**Computed volume per atom, formation energy and maximum atomic spin moment of selected crystals of three elements**

Calculations with PBE+U in VASP supplied the volume per atom, formation energy and maximum atomic spin moment shown below for 13 crystals of three elements. Mean atomic masses are derived from the formulae, not from the calculations.

```
crystal    structure  volume per atom (Å³)  formation energy (eV/atom)  max. spin moment of an atom (μB)  mean atomic mass (u)
Eu5Zn3Cd2     P4/mmm                  29.8                       -0.27                              6.76                   118
GdMnSb3         Pbcm                  24.2                       -0.47                              6.91                   115
GdRe2B2         Fddd                  15.2                       -0.21                              6.90                   110
FePbF4        I4/mcm                  15.9                       -2.59                              3.78                    57
FeReO4          C2/m                  11.0                       -1.87                              4.19                    51
CdCoO2          Pbam                  13.2                       -1.10                              2.61                    51
GdTiO3          Pnma                  12.0                       -3.58                              6.80                    51
Rb3Ni2O4          Cc                  17.3                       -1.18                              1.99                    49
NiI3O9            P3                  15.1                       -0.80                              2.15                    45
VCo6O8          R-3m                  10.4                       -1.49                              2.67                    36
ZnNi2O4       I4_1/a                  10.2                       -1.24                              1.27                    35
MnNiO3           R-3                   9.8                       -1.63                              3.05                    32
KCr8O13          R-3                  11.3                       -2.23                              2.90                    30
```

As a rule, though not without exceptions, the crystals whose mean atomic mass is higher also have the larger maximum atomic spin moment. One exception is Rb3Ni2O4: its mean atomic mass of 49 u is higher than the 32 u of MnNiO3, but its maximum atomic spin moment, 1.99 μB, is smaller than that of MnNiO3, 3.05 μB. The maximum atomic spin moment is largest for GdMnSb3 and smallest for ZnNi2O4, the two values being 6.91 μB and 1.27 μB.